The 10 crystals that contain sulfur in the table were treated with PET-OMAD-S in UPET 0.3.1, and their density and volume per atom are given as calculated. The column of mean atomic mass is fixed by the composition and does not depend on the calculations.

| crystal | density (g/cm³) | volume per atom (Å³) | mean atomic mass (u) |
|---|---|---|---|
| LiGaS2 (R3m) | 2.98 | 19.64 | 35.2 |
| Sc2GeS4 (I4/mmm) | 3.55 | 19.42 | 41.5 |
| HfTi2SiS8 (Pmmm) | 4.00 | 19.34 | 46.6 |
| V4GaS8 (F-43m) | 4.09 | 16.56 | 40.8 |
| ZnHgSnS4 (I-4) | 5.13 | 23.74 | 73.3 |
| BaS (CsCl type) | 5.19 | 27.10 | 84.7 |
| Cd4HgSe4S (R3m) | 6.01 | 27.56 | 99.8 |
| AlTlS2 (P6_3/mmc) | 6.09 | 20.13 | 73.9 |
| ZnHgS2 (P2) | 6.96 | 19.70 | 82.5 |
| Pb2SeS (P4mm) | 8.04 | 27.12 | 131.4 |

Crystals with a larger volume per atom tend to have a higher mean atomic mass as well. The trend does not hold for LiGaS2 relative to HfTi2SiS8. The volume per atom is larger for LiGaS2 (19.64 Å³) than for HfTi2SiS8 (19.34 Å³), while the mean atomic mass is lower for LiGaS2 (35.2 u) than for HfTi2SiS8 (46.6 u).

Comparing ZnHgSnS4 with ZnHgS2 gives a further deviation, since ZnHgSnS4 combines the larger volume per atom (23.74 Å³, against 19.70 Å³ for ZnHgS2) with the lower mean atomic mass (73.3 u, against 82.5 u). Among these crystals, the volume per atom is largest for Cd4HgSe4S (27.56 Å³) and smallest for V4GaS8 (16.56 Å³).